# Computed maximum gap near the Fermi level, distance to the site's neighbours, substitution energy and change in volume per atom of selected tellurium-doped crystals

The data set contains 14 tellurium-doped crystals. For each, the maximum gap near the Fermi level, distance to the site's neighbours, substitution energy and change in volume per atom were calculated with PBE+D3(BJ), using VASP.

| crystal | crystal structure | defect | max. gap near the Fermi level (eV) | mean distance to neighbours (Å) | substitution energy (eV) | change in volume (%) |
|---|---|---|---|---|---|---|
| GaInSe2 | R3m | Te-doped, cell of 28 atoms | 0.3 | 2.797 | 0.637 | 1.64 |
| HfSn4Se3S7 | Cm | Te-doped, cell of 30 atoms | 0.3 | 2.881 | 0.564 | 1.37 |
| HfSeS | P2_1/m | Te-doped, cell of 24 atoms | 0.4 | 2.859 | 1.434 | 2.44 |
| ZrS2 | CdI2 type | Te-doped, cell of 27 atoms | 0.5 | 2.882 | 1.337 | 2.57 |
| MoSeS | C2/m | Te-doped, cell of 24 atoms | 0.7 | 2.691 | 1.276 | 2.59 |
| W2SeS3 | P3m1 | Te-doped, cell of 24 atoms | 0.7 | 2.704 | 1.472 | 3.09 |
| Sn4SeS7 | Cm | Te-doped, cell of 24 atoms | 0.8 | 2.864 | 0.892 | 2.90 |
| WSeS | P-6m2 | Te-doped, cell of 24 atoms | 0.8 | 2.711 | 1.348 | 2.95 |
| WS2 | P6_3/mmc | Te-doped, cell of 24 atoms | 0.8 | 2.703 | 1.511 | 2.97 |
| SbSBr | Pnma | Te-doped, cell of 24 atoms | 0.9 | 3.001 | 2.028 | 0.17 |
| Al8Se7S | P3m1 | Te-doped, cell of 64 atoms | 1.2 | 2.620 | 0.948 | 0.81 |
| MgCdI2Br2 | Pmm2 | Te-doped, cell of 24 atoms | 1.5 | 2.763 | 1.928 | −0.56 |
| SnPb2I4Br2 | P3m1 | Te-doped, cell of 36 atoms | 1.6 | 3.120 | 2.455 | −0.33 |
| YIO | P4/nmm | Te-doped, cell of 24 atoms | 2.6 | 3.802 | 2.263 | −0.05 |

Separating the 3 crystals that contain iodine from the others gives mean values of the maximum gap near the Fermi level of 1.9 eV and 0.7 eV, respectively. A higher substitution energy goes, for most of the crystals, with a larger maximum gap near the Fermi level. The tendency does not hold for Te-doped HfSeS and Te-doped Sn4SeS7. Although the substitution energy of Te-doped HfSeS is higher (1.434 eV compared with 0.892 eV), its maximum gap near the Fermi level, 0.4 eV, is smaller than that of Te-doped Sn4SeS7, 0.8 eV. Each defect is neutral. The reference for its energy is the exchange of atoms with the pure elements.